## Computed effective electron mass and lattice thermal conductivity at 300 K of crystals that contain arsenic

Using the unnamed code at the r2SCAN level, we obtain the effective electron mass and lattice thermal conductivity at 300 K of 7 crystals that contain arsenic, listed in the table. We compute the mean atomic mass from the formula rather than from the simulations.

```
crystal     structure  mean atomic mass (u)  electron mass (mₑ)  lattice thermal conductivity at 300 K (W/(m K))
AlIn2SbAs2         Cm                 88.04               0.047                                            13.81
Zn2GeSnAs4        I-4                 77.72               0.032                                            15.71
Ga2BSbAs2        P3m1                 70.31               0.199                                            40.87
GaB2SbAs2        P3m1                 60.49               0.160                                            51.16
Al6SbAs4P        P3m1                 51.19               0.394                                            38.76
B7Sb2As2P3        R3m                 40.14               0.321                                           149.70
Mg2AsN3        Cmc2_1                 27.59               0.289                                            42.11
```

The largest value of the effective electron mass belongs to Al6SbAs4P (0.394 mₑ) and the smallest to Zn2GeSnAs4 (0.032 mₑ). Sorting by effective electron mass, we find that the mean atomic mass mostly falls as the effective electron mass rises. A comparison of Al6SbAs4P and Mg2AsN3 runs against this tendency. Al6SbAs4P has the larger effective electron mass of the two (0.394 mₑ against 0.289 mₑ), while its mean atomic mass (51.19 u) is higher than that of Mg2AsN3 (27.59 u).